For 12 germanium-doped crystals that contain tellurium, the change in volume per atom and substitution energy have been calculated with MACE-MPA-0+D3(BJ), using MACE 0.3.16. The results are collected in the table below.

```
crystal      crystal structure                                                                 defect  change in volume (%)  substitution energy (eV)
Bi2Sb2Te3S3                R3m                                             Ge-doped, cell of 30 atoms                -1.240                      0.44
Sb2Te2S                     P1                                             Ge-doped, cell of 30 atoms                -1.233                      0.02
Sb2TeSeS                  P2/m                                             Ge-doped, cell of 40 atoms                -0.954                      0.06
BiSbTe3                    R3m                                             Ge-doped, cell of 35 atoms                -0.624                      0.08
Bi2Sb2Te5S                  Cm                                             Ge-doped, cell of 30 atoms                -0.615                      0.15
Sb2TeSe2                   R3m                                             Ge-doped, cell of 35 atoms                -0.576                      0.10
Al4TeSe2S                 P3m1  Ge-doped, +0.75% biaxial strain in the (0001) plane, cell of 32 atoms                -0.524                      0.97
Al4TeSeS2                 P3m1                                             Ge-doped, cell of 32 atoms                 0.050                      0.97
GaTe                     P-6m2                                             Ge-doped, cell of 32 atoms                 0.139                      0.85
Ga3Te2Se                  C2/m                                             Ge-doped, cell of 36 atoms                 0.147                      0.78
Al4Te2SeS                 P3m1                                             Ge-doped, cell of 32 atoms                 0.487                      1.01
HgTe               zinc blende                                             Ge-doped, cell of 32 atoms                 1.017                      0.96
```

Where the change in volume per atom is larger, the substitution energy is usually higher too. One departure from the trend concerns Ge-doped BiSbTe3 and Ge-doped Bi2Sb2Te3S3. With a change in volume per atom of -0.624 %, Ge-doped BiSbTe3 lies above Ge-doped Bi2Sb2Te3S3 at -1.240 %, but its substitution energy, 0.08 eV, is lower than that of Ge-doped Bi2Sb2Te3S3, 0.44 eV. A further exception is found for Ge-doped Ga3Te2Se and Ge-doped Al4TeSe2S. The change in volume per atom of Ge-doped Ga3Te2Se is larger (0.147 % against -0.524 %), yet its substitution energy is lower than that of Ge-doped Al4TeSe2S (0.78 eV against 0.97 eV). A distinction can be drawn between the 6 crystals that contain antimony, with a mean substitution energy of 0.14 eV, and the rest, with 0.92 eV. At the upper end of the range, Ge-doped Al4Te2SeS reaches a substitution energy of 1.01 eV. At the lower end stands Ge-doped Sb2Te2S, with 0.02 eV. An almost identical change in volume per atom, -1.240 % for Ge-doped Bi2Sb2Te3S3 and -1.233 % for Ge-doped Sb2Te2S, does not lead to a similar substitution energy. The values are 0.44 eV and 0.02 eV.